Below are the minimum direct gaps of 6 crystals of space group Imm2 that contain arsenic. We calculated them with LDA, using GPAW 26.7.0. The calculations used structures already relaxed with a different method, PBEsol. Unlike the other values, the mean atomic mass is simply worked out from the formula.

| crystal | minimum direct gap (eV) | mean atomic mass (u) |
|---|---|---|
| Al2InSb2As | 0.585 | 81.2 |
| AlGaInAs3 | 0.340 | 72.7 |
| AlGa2As3 | 0.795 | 65.2 |
| Ga5As3P2 | 0.839 | 63.5 |
| GaB2As3 | 0.762 | 52.7 |
| Al2GaAs2P | 1.565 | 50.8 |

Al2GaAs2P has the largest minimum direct gap in the table, at 1.565 eV. AlGaInAs3 has the smallest minimum direct gap, at 0.340 eV. Compare the mean atomic mass with the minimum direct gap. In most cases the crystal whose mean atomic mass is higher has the smaller minimum direct gap. Al2InSb2As and AlGaInAs3 break the pattern. With 81.2 u against 72.7 u, Al2InSb2As has the higher mean atomic mass. Its minimum direct gap of 0.585 eV is larger than the 0.340 eV of AlGaInAs3.